# Calculated band gap and electron affinity of films that contain bismuth

Calculated values of the band gap and electron affinity are reported here for 10 films that contain bismuth. All calculations were carried out in GPAW at the WC level. The structures used here had been relaxed beforehand with PBE.

| crystal | crystal structure | film | band gap (eV) | electron affinity (eV) |
|---|---|---|---|---|
| ZnBi2O6(001) | P4_2/mnm | 5.0 Å | 0.358 | 6.1 |
| GaInBiAs(11-20) | R3m | 6.7 Å | 0.216 | 4.3 |
| InBBiAs(11-20) | R3m | 8.3 Å | 0.456 | 4.0 |
| AlInBiSb(11-20) | R3m | 9.2 Å | 0.635 | 3.9 |
| BiS2(001) | C2/m | 22.0 Å | 1.089 | 3.8 |
| BiSbTe2Se(010) | Cm | 4.2 Å | 1.435 | 3.4 |
| BiF3(100) | Pnma | 9.8 Å | 4.275 | 3.1 |
| KBiS2(11-20) | R-3m | 8.3 Å | 1.954 | 2.5 |
| Rb2KBi(0001) | – | 12 Å, K at the surface | 0.166 | 2.2 |
| CsRb2Bi(0001) | – | 12 Å, Cs at the surface | 0.149 | 1.8 |

The electron affinity ranges from 1.8 eV for CsRb2Bi(0001) to 6.1 eV for ZnBi2O6(001). In this set, the electron affinity and the band gap appear to be unrelated.